Listed here are longitudinal speed of sound, minimum direct gap, shear modulus and Poisson's ratio for 12 crystals of four elements. They were obtained from calculations with VASP at the PBEsol level.

```json
[
  {"crystal": "Si2GePbO8 (C2/m)", "longitudinal speed of sound (km/s)": 7.7, "minimum direct gap (eV)": 1.3, "shear modulus (GPa)": 123, "Poisson's ratio": 0.274},
  {"crystal": "HfSi2SnO8 (Cmmm)", "longitudinal speed of sound (km/s)": 8.0, "minimum direct gap (eV)": 2.8, "shear modulus (GPa)": 132, "Poisson's ratio": 0.274},
  {"crystal": "Mg2ZnCdSe4 (C2/m)", "longitudinal speed of sound (km/s)": 4.6, "minimum direct gap (eV)": 0.4, "shear modulus (GPa)": 36, "Poisson's ratio": 0.281},
  {"crystal": "Be2InCuS4 (I-42m)", "longitudinal speed of sound (km/s)": 6.0, "minimum direct gap (eV)": 1.7, "shear modulus (GPa)": 40, "Poisson's ratio": 0.297},
  {"crystal": "LuZnAgP2 (P3m1)", "longitudinal speed of sound (km/s)": 4.6, "minimum direct gap (eV)": 0.8, "shear modulus (GPa)": 46, "Poisson's ratio": 0.299},
  {"crystal": "Ba2TaBiO6 (Fm-3m)", "longitudinal speed of sound (km/s)": 5.2, "minimum direct gap (eV)": 2.5, "shear modulus (GPa)": 59, "Poisson's ratio": 0.313},
  {"crystal": "ScGa2InO6 (P-3m1)", "longitudinal speed of sound (km/s)": 7.2, "minimum direct gap (eV)": 2.3, "shear modulus (GPa)": 81, "Poisson's ratio": 0.315},
  {"crystal": "Zn2CdTe2Se (I-4m2)", "longitudinal speed of sound (km/s)": 3.7, "minimum direct gap (eV)": 0.8, "shear modulus (GPa)": 21, "Poisson's ratio": 0.322},
  {"crystal": "LiCSN (R3m)", "longitudinal speed of sound (km/s)": 4.1, "minimum direct gap (eV)": 4.8, "shear modulus (GPa)": 5, "Poisson's ratio": 0.364},
  {"crystal": "AlCd2AgS4 (I-42m)", "longitudinal speed of sound (km/s)": 4.6, "minimum direct gap (eV)": 1.3, "shear modulus (GPa)": 19, "Poisson's ratio": 0.369},
  {"crystal": "Cd2HgSeS2 (Imm2)", "longitudinal speed of sound (km/s)": 3.6, "minimum direct gap (eV)": 0.2, "shear modulus (GPa)": 16, "Poisson's ratio": 0.372},
  {"crystal": "CuAg2PS4 (I-4)", "longitudinal speed of sound (km/s)": 4.4, "minimum direct gap (eV)": 1.2, "shear modulus (GPa)": 11, "Poisson's ratio": 0.428}
]
```

- HfSi2SnO8 has the highest longitudinal speed of sound in this set (8.0 km/s). The lowest value is that of Cd2HgSeS2 (3.6 km/s).
- In general, the shear modulus is higher where the longitudinal speed of sound is higher. The relation is a tendency, not a rule.
- The tendency does not hold for LiCSN compared with Cd2HgSeS2. With a higher longitudinal speed of sound (4.1 km/s, against 3.6 km/s for Cd2HgSeS2), LiCSN has a lower shear modulus, 5 GPa against 16 GPa.
- Averaged over the 4 crystals that contain oxygen, the longitudinal speed of sound is 7.0 km/s, against 4.5 km/s for the remaining crystals.